Films that contain arsenic: calculated electron affinity, band gap and ionisation energy

What follows is a table of 16 films that contain arsenic with their electron affinity, band gap and ionisation energy, each value calculated with PBE+D3(BJ) in GPAW. The crystal structures themselves had been relaxed beforehand with PBE.

```
crystal            crystal structure                    film  electron affinity (eV)  band gap (eV)  ionisation energy (eV)
AlGa2SbAs2(11-20)               P3m1                   4.2 Å                     3.5            1.5                     5.1
AlGaSbAs(11-20)                 P3m1                  10.6 Å                     3.8            1.0                     4.7
CaCd2As2(11-20)                P-3m1                   8.9 Å                     3.9            0.4                     4.3
AlGaInAs3(11-20)                P3m1                   8.3 Å                     3.9            1.2                     5.1
Ga6As5P(010)                      Cm                  12.1 Å                     3.9            1.0                     5.0
In2SbAs(110)                       –  9 Å, As at the surface                     4.0            0.7                     4.6
In3SbAsP(11-20)                 P3m1                   8.9 Å                     4.0            0.8                     4.9
Al3AsN2(100)                    Imm2                   4.9 Å                     4.1            0.9                     5.0
Cd2AsCl(11-20)                  P3m1                   6.8 Å                     4.2            1.0                     5.2
GaBAs2(11-20)                    R3m                  14.9 Å                     4.3            0.2                     4.4
Ga2AsN(11-20)                   P3m1                   7.3 Å                     4.3            0.6                     4.9
Al3GaAs3P(010)                    Cm                  10.0 Å                     4.5            0.9                     5.3
B2AsN(010)                      C2/m                   6.6 Å                     4.5            0.3                     4.8
BAs(110)                 zinc blende                  15.3 Å                     4.6            0.4                     4.9
AlGaAsN(11-20)                  P3m1                   5.4 Å                     4.6            0.5                     5.1
Al3As2P(11-20)                  P3m1                   6.0 Å                     5.1            0.4                     5.4
```

Of all the crystals in the table, AlGa2SbAs2(11-20) has the largest band gap, at 1.5 eV, while GaBAs2(11-20) has the smallest, at 0.2 eV. The electron affinity and the band gap broadly run against each other here, so that a larger electron affinity usually comes with a smaller band gap. Not every pair fits, though. Al3GaAs3P(010) has an electron affinity of 4.5 eV and CaCd2As2(11-20) one of 3.9 eV, so Al3GaAs3P(010) is the one with the larger electron affinity, and still its band gap of 0.9 eV is larger than the 0.4 eV of CaCd2As2(11-20). AlGaAsN(11-20) is likewise out of line when set next to GaBAs2(11-20). It has the larger electron affinity of the two (4.6 eV, against 4.3 eV for GaBAs2(11-20)), while its band gap of 0.5 eV is larger than the 0.2 eV found for GaBAs2(11-20). Averaged over the 3 crystals that contain boron, the band gap is 0.3 eV, compared with 0.8 eV for the rest.